# Formation energy, mean nearest-neighbour distance and density of crystals of space group Cmmm that contain oxygen

Each of the 9 crystals of space group Cmmm that contain oxygen in this table has its formation energy, mean nearest-neighbour distance and density given, calculated with PBE in VASP.

```
crystal       formation energy (eV/atom)  mean nearest-neighbour distance (Å)  density (g/cm³)
Ba2SrHfTi2O9                      −3.211                                2.161              6.5
Ba3HfTi2O9                        −3.176                                2.178              6.7
TaIr3O8                           −1.306                                1.999             10.8
Ir3RuO8                           −0.872                                1.975             10.2
Ba2Cl2O                           −2.460                                2.880              4.1
Sr3Ru2SnO9                        −1.895                                2.157              6.2
W2SeO9                            −1.416                                1.865              5.7
PtOsO4                            −0.717                                1.972             11.1
ZnHgO2                            −0.778                                2.065              7.8
```

Crystals with a higher formation energy mostly have a smaller mean nearest-neighbour distance. ZnHgO2 and W2SeO9 go against this. ZnHgO2 has the higher formation energy, −0.778 eV/atom to −1.416 eV/atom, while its mean nearest-neighbour distance of 2.065 Å is larger than the 1.865 Å of W2SeO9. Ba2Cl2O and Ba2SrHfTi2O9 also break the tendency. Ba2Cl2O has the higher formation energy of the two, −2.460 eV/atom against −3.211 eV/atom, while its mean nearest-neighbour distance of 2.880 Å is larger than the 2.161 Å of Ba2SrHfTi2O9. Of the crystals here, 3 contain barium. The formation energy averages −2.949 eV/atom among them and −1.164 eV/atom among the rest. The formation energy ranges from −3.211 eV/atom for Ba2SrHfTi2O9 up to −0.717 eV/atom for PtOsO4. With PBE, volumes usually come out a little large, and densities correspondingly a little low.